The table below lists density of states near the Fermi level and mean nearest-neighbour distance for 12 crystals of space group P3m1, calculated with rev-vdW-DF2 in CP2K 2026.2. The mean atomic mass is not a calculated result. It follows directly from the formula.

```
crystal    mean atomic mass (u)  DOS within 0.2 eV of the Fermi level (states/eV per atom)  mean nearest-neighbour distance (Å)
Ge3Sn                      84.1                                                       0.10                               2.5574
Hf2TeSe2S                 112.4                                                       0.16                               2.6663
MoSnTe3S                  104.9                                                       0.42                               2.8458
GeSn5C4                    71.4                                                       0.15                               2.2678
Pt3TeSe5                  123.1                                                       0.34                               2.5779
SiSnPbC                    91.5                                                       0.30                               2.4072
Si5Ge2Sn                   50.5                                                       0.12                               2.4224
TaSnSe2S2                  87.0                                                       0.50                               2.6109
B2SbN                      39.3                                                       0.24                               1.8000
HfMoTeS3                   83.0                                                       0.53                               2.5531
AuBiSe2                   141.0                                                       0.27                               2.7414
TiSnTe4                   112.8                                                       0.58                               2.9010
```

The largest mean nearest-neighbour distance in the table belongs to TiSnTe4 (2.9010 Å), the smallest to B2SbN (1.8000 Å). In most cases, the crystal with the higher mean atomic mass also has the larger mean nearest-neighbour distance. Pt3TeSe5 goes against this: its mean atomic mass is higher than that of MoSnTe3S (123.1 u against 104.9 u), yet its mean nearest-neighbour distance is smaller (2.5779 Å against 2.8458 Å).